## Computed degrees of spin polarisation near the Fermi level of crystals of the Cu3Au type

The values in the table were obtained from WC calculations in FLEUR and cover the degrees of spin polarisation near the Fermi level of 9 crystals of the Cu3Au type. All structures used here had first been relaxed with r2SCAN. The mean atomic mass was derived from the formula of each crystal rather than calculated.

| crystal | degree of spin polarisation (%) | mean atomic mass (u) |
|---|---|---|
| MnAu3 | 42 | 161.46 |
| MnPt3 | 26 | 160.04 |
| MnAg3 | 47 | 94.64 |
| VAg3 | 34 | 93.64 |
| Co3Pt | 69 | 92.97 |
| Fe3Pt | 56 | 90.65 |
| MnCu3 | 65 | 61.39 |
| Mn3Ge | 54 | 59.36 |
| V3Zn | 5 | 54.55 |

Comparing the mean atomic mass with the degree of spin polarisation near the Fermi level gave no clear pattern for the crystals in the table. Along the series MnCu3 65 %, MnAg3 47 %, MnAu3 42 %, in which one element moved down its group while the rest stayed the same, every step lowered the degree of spin polarisation near the Fermi level.